This covers 9 crystals of space group P4mm that contain germanium. The formation energy, density and lattice parameter c in the table were all obtained from PBE calculations in the unnamed plane-wave code.

| crystal | formation energy (eV/atom) | density (g/cm³) | c (Å) |
|---|---|---|---|
| Sc2V2SiGe | −0.629 | 4.8 | 7.20 |
| Hf2V2SiGe | −0.675 | 9.5 | 7.23 |
| Zr2V2SiGe | −0.724 | 6.4 | 7.29 |
| Zr2Ge2SO | −1.249 | 6.4 | 8.05 |
| Zr2Ge2SeO | −1.155 | 6.7 | 8.57 |
| Zr2Ge2TeO | −0.977 | 6.9 | 9.08 |
| Ni2Pt2Si3Ge | −0.397 | 10.0 | 9.82 |
| Ge2Sn2TeO | −0.010 | 6.3 | 10.53 |
| Mg2ZnGeS4 | −0.879 | 3.6 | 10.54 |

Comparing the lattice parameter c with the density across the table, there is no clear pattern. At the top end for lattice parameter c is Mg2ZnGeS4 with 10.54 Å. At the bottom is Sc2V2SiGe with 7.20 Å.